## Summary of elastic constant C11, elastic constant C13 and formation energy for crystals that contain boron

Calculations with PET-OMAD-S in UPET 0.3.1 gave the elastic constant C11, elastic constant C13 and formation energy listed here for 11 crystals that contain boron.

```
crystal            C11 (GPa)  C13 (GPa)  formation energy (eV/atom)
GaCuBTe4 (I-4)            70       31.5                       0.015
ZrNbB4 (P6/mmm)          514      141.9                      −0.946
Ga2BSbAs2 (I-4m2)        122       52.4                       0.060
In2B3N5 (R3m)            213      145.2                      −0.100
Ta6Si2B (P-62m)          344      140.1                      −0.563
In4BSb4As (R-3m)          67       50.7                       0.217
InBP2 (R3m)              125       61.1                       0.125
InBAsP (R3m)             155       20.9                       0.033
AgBS2 (R3m)               67       70.9                      −0.013
Al2InBSb4 (P3m1)          83       31.8                       0.181
Y2Sc2BN5 (I4/mmm)        275       78.7                      −1.298
```

As a tendency, crystals with a higher elastic constant C11 showed a lower formation energy. One exception was InBP2: its elastic constant C11 was higher than that of AgBS2 (125 GPa against 67 GPa), yet its formation energy was higher (0.125 eV/atom against −0.013 eV/atom). Ga2BSbAs2 and GaCuBTe4 likewise departed from the tendency. With 122 GPa, Ga2BSbAs2 had a higher elastic constant C11 than GaCuBTe4, which had 70 GPa, but the formation energy of Ga2BSbAs2 (0.060 eV/atom) was higher than that of GaCuBTe4 (0.015 eV/atom). Across the table, the 5 crystals that contain indium had a mean formation energy of 0.091 eV/atom, and the others one of −0.458 eV/atom.